MACE calculations at the MACE-MPA-0 level supplied the lattice parameter a, longitudinal speed of sound, formation energy and elastic constant C11 of the 7 crystals of the Cu3Au type that contain gallium collected here.

```json
[
  {"crystal": "SrGa3", "a (Å)": 4.55, "longitudinal speed of sound (km/s)": 3.522, "formation energy (eV/atom)": -0.221, "C11 (GPa)": 58.54},
  {"crystal": "LuGa3", "a (Å)": 4.21, "longitudinal speed of sound (km/s)": 3.901, "formation energy (eV/atom)": -0.512, "C11 (GPa)": 119.38},
  {"crystal": "LaGa3", "a (Å)": 4.47, "longitudinal speed of sound (km/s)": 4.093, "formation energy (eV/atom)": -0.499, "C11 (GPa)": 100.02},
  {"crystal": "GaPt3", "a (Å)": 3.94, "longitudinal speed of sound (km/s)": 4.094, "formation energy (eV/atom)": -0.443, "C11 (GPa)": 267.07},
  {"crystal": "YGa3", "a (Å)": 4.28, "longitudinal speed of sound (km/s)": 4.304, "formation energy (eV/atom)": -0.548, "C11 (GPa)": 107.31},
  {"crystal": "ScGa3", "a (Å)": 4.13, "longitudinal speed of sound (km/s)": 4.860, "formation energy (eV/atom)": -0.515, "C11 (GPa)": 134.48},
  {"crystal": "GaIr3", "a (Å)": 3.88, "longitudinal speed of sound (km/s)": 4.890, "formation energy (eV/atom)": -0.082, "C11 (GPa)": 390.87}
]
```

As a rule, though not without exceptions, the lattice parameter a is smaller where the longitudinal speed of sound is higher. LaGa3 and LuGa3 do not fit the pattern. The longitudinal speed of sound of LaGa3, 4.093 km/s, is higher than that of LuGa3, 3.901 km/s, but its lattice parameter a is larger: 4.47 Å versus 4.21 Å. At the top stands GaIr3, whose longitudinal speed of sound of 4.890 km/s is the highest in the table. At the other end lies SrGa3, at 3.522 km/s.